The table gives the electron affinity and ionisation energy of 12 single layers that contain selenium, all of which I computed at the PBEsol level using GPAW. For the crystal structures, I relied on a prior relaxation performed with r2SCAN.

| crystal | electron affinity (eV) | ionisation energy (eV) |
|---|---|---|
| Zr3PtSeS7 | 5.55 | 6.18 |
| ZrPtSn2Se4S4 | 5.35 | 6.00 |
| Pt2SnSe4S2 | 4.26 | 5.96 |
| GeSnSe4 | 5.39 | 5.71 |
| Nb2WSe6 | 5.38 | 5.53 |
| WSeS | 3.77 | 5.41 |
| WMo2Se6 | 3.91 | 5.34 |
| WMoSe4 | 5.08 | 5.13 |
| W2MoTe2Se2S2 | 3.73 | 5.12 |
| BiSbTe2Se | 4.39 | 5.09 |
| Sb2Se3 | 4.25 | 5.04 |
| W2MoTe4Se2 | 3.74 | 4.85 |

Of all entries, Zr3PtSeS7 has the highest ionisation energy (6.18 eV) and W2MoTe4Se2 the lowest (4.85 eV). I observe a tendency for the electron affinity to increase along with the ionisation energy, with some exceptions.

An exception is found for WSeS and BiSbTe2Se: the ionisation energy of WSeS is higher (5.41 eV against 5.09 eV), yet its electron affinity is smaller (3.77 eV against 4.39 eV). A nearly identical ionisation energy (6.00 eV for ZrPtSn2Se4S4, 5.96 eV for Pt2SnSe4S2) does not imply a similar electron affinity: the values are 5.35 eV and 4.26 eV. Averaged over the 3 crystals that contain platinum, the ionisation energy is 6.05 eV. The remaining crystals average 5.25 eV.